**Crystals that contain selenium and their mean nearest-neighbour distance and density**

Here are 9 crystals that contain selenium, and for each one we've got the mean nearest-neighbour distance and density, computed with PBEsol using SIESTA.

| crystal | mean nearest-neighbour distance (Å) | density (g/cm³) |
|---|---|---|
| AgBiSe2 (R-3m) | 2.85 | 8.245 |
| Ga2TeSe (Ima2) | 2.70 | 5.745 |
| Hg6SeS5 (P3m1) | 2.56 | 7.606 |
| GeSb2Te2Se2 (Imm2) | 2.74 | 5.886 |
| Zr3HfSe8 (Cmmm) | 2.76 | 6.528 |
| Rb2Cu2TeSe (P4mm) | 2.87 | 5.398 |
| Bi2SeO2 (I4/mmm) | 2.53 | 9.356 |
| Fe2PSe5 (I4_1/amd) | 2.40 | 4.815 |
| BaSe (rock salt) | 3.28 | 5.081 |

Between mean nearest-neighbour distance and density there's no clear relation in this table. The mean nearest-neighbour distance of AgBiSe2 is 2.85 Å, that of Rb2Cu2TeSe is 2.87 Å, so hardly any difference. Their density, though, is 8.245 g/cm³ versus 5.398 g/cm³.